# The band gap and ionisation energy of films that contain aluminium

We calculated the band gap and ionisation energy of 11 films that contain aluminium with PBE in GPAW. The table reports the results. The calculations start from structures relaxed with another method, LDA.

```
crystal	crystal structure	film	band gap (eV)	ionisation energy (eV)
AlGaInAs3(11-20)	–	8 Å, As at the surface	1.115	4.97
AlInAsP(11-20)	R3m	4.0 Å	1.936	5.42
AlGaSbAs(11-20)	R3m	8.3 Å	0.805	4.89
AlN(10-10)	wurtzite	5.4 Å	2.603	5.62
GaAl3As4(010)	Cm	9.9 Å	1.470	5.36
Al2Ga3P5(010)	Cm	3.8 Å	2.001	5.76
Al2Ga2In2As5P(11-20)	–	8 Å, P at the surface	1.157	5.06
AlGa2Sb3(11-20)	P3m1	4.3 Å	1.154	4.89
AlGaO3(11-20)	R3c	7.3 Å	2.355	7.04
ScAlN2(110)	P4/mmm	12.8 Å	1.217	3.53
Al4As3N(10-10)	–	14 Å, N at the surface	1.030	4.72
```

- The ionisation energy and the band gap mostly rise together in this table.
- Compare AlGaInAs3(11-20) with ScAlN2(110). The ionisation energy is 4.97 eV for AlGaInAs3(11-20) and 3.53 eV for ScAlN2(110). The band gap, however, is 1.115 eV for AlGaInAs3(11-20) and 1.217 eV for ScAlN2(110), so it is smaller for AlGaInAs3(11-20).
- The 3 crystals that contain nitrogen have a mean ionisation energy of 4.62 eV. The others average 5.42 eV.